Point defects in crystals that contain nitrogen: maximum shift of a host atom and defect formation energy

Below are PBEsol results for 6 point defects in crystals that contain nitrogen. The calculations were run in Quantum ESPRESSO 7.5 and give the maximum shift of a host atom and defect formation energy of each crystal.

| crystal | crystal structure | defect | max. shift of a host atom (Å) | defect formation energy (eV) |
|---|---|---|---|---|
| WMoN2 | P3m1 | O interstitial, cell of 33 atoms | 0.33 | 2.54 |
| B2PN | P3m1 | P-on-N antisite, cell of 36 atoms | 0.26 | 0.43 |
| Al2GaN3 | P3m1 | Al vacancy (site 1 of 2), cell of 23 atoms | 0.23 | 9.35 |
| Si3Ge3N8 | Pm | Ge vacancy (site 3 of 3), cell of 27 atoms | 0.16 | 9.25 |
| Si5GeN8 | Pm | Si vacancy (site 3 of 5), cell of 27 atoms | 0.16 | 11.82 |
| VW2N3 | P-6m2 | W-on-V antisite, cell of 24 atoms | 0.03 | 2.34 |

No clear trend links the maximum shift of a host atom to the defect formation energy here. Of all crystals listed, the Si vacancy in Si5GeN8 has the highest defect formation energy (11.82 eV). The P-on-N antisite in B2PN has the lowest defect formation energy (0.43 eV). Each defect is neutral. The energies are computed with the pure elements as the source and sink of exchanged atoms.